For 9 point defects in crystals that contain titanium, the substitution energy and change in volume per atom given below were calculated at the MACE-MPA-0 level using MACE 0.3.16.

```
crystal	crystal structure	defect	substitution energy (eV)	change in volume (%)
TiTaMo6	P4/mmm	Mg-doped, cell of 32 atoms	1.9	0.201
BaTiO3	Cmm2	Cl-doped, +2.4% biaxial strain in the (110) plane, cell of 30 atoms	2.4	2.283
TiIr3	Cu3Au type	Hf-doped, cell of 32 atoms	-0.1	0.887
BaSrTi2O6	Pmm2	P-doped, cell of 30 atoms	7.2	7.650
TiSb2	I4/mcm	Ga-doped, cell of 24 atoms	0.5	-0.595
Ti2Cu	I4/mmm	Ta-doped, cell of 27 atoms	0.3	0.209
TiO2	I4_1/amd	Au-doped, cell of 30 atoms	10.6	2.335
TiCdAg2O4	P-3m1	Ta-doped, cell of 32 atoms	1.7	1.752
BaSr2Ti3O9	P-3m1	Cl-doped, cell of 30 atoms	2.7	4.134
```

The largest change in volume per atom in the table belongs to P-doped BaSrTi2O6 (7.650 %). The smallest belongs to Ga-doped TiSb2 (-0.595 %). As a rule, though not without exception, the crystals with a higher substitution energy also show a larger change in volume per atom. Mg-doped TiTaMo6 and Hf-doped TiIr3 run against this tendency. The substitution energy of Mg-doped TiTaMo6 is higher (1.9 eV against -0.1 eV), yet its change in volume per atom is smaller (0.201 % against 0.887 %). Separating the table into the 3 crystals that contain barium and the rest gives mean values of change in volume per atom of 4.689 % and 0.798 %, respectively. Each defect is taken to be neutral, and the reference for exchanged atoms is the pure elements.